# Crystals that contain sulfur and their calculated formation energy and elastic constant C12

We take 15 crystals that contain sulfur and compare their formation energy and elastic constant C12, calculated with PET-OMAD-S using UPET.

| crystal | structure | formation energy (eV/atom) | C12 (GPa) |
|---|---|---|---|
| GaCuS2 | I-42d | -0.6169 | 69 |
| ZnS | zinc blende | -0.8293 | 62 |
| ZnCd3Hg2Se5S | P3m1 | -0.4434 | 45 |
| Ba2SnS3 | P-3m1 | -1.5237 | 30 |
| CdHgTeS | R3m | -0.2685 | 35 |
| Pb2SeS | P3m1 | -0.4062 | 56 |
| In2S3 | R-3c | -0.5758 | 70 |
| RbLuS2 | R-3m | -1.7244 | 24 |
| GeSnS4 | I-4 | -0.3313 | 0 |
| Ta2S5 | I4/mmm | -0.4947 | 81 |
| SrAs2S6 | P-31m | -0.3445 | 53 |
| HgS | wurtzite | -0.1897 | 53 |
| AgGaS2 | I-42d | -0.5246 | 64 |
| GeSn2Se2S | P3m1 | -0.3744 | 25 |
| In2CS | P3m1 | 0.2625 | 56 |

The highest formation energy belongs to In2CS, at 0.2625 eV/atom, and the lowest formation energy to RbLuS2, at -1.7244 eV/atom. Sorting by elastic constant C12 does not put the formation energy in any recognisable order.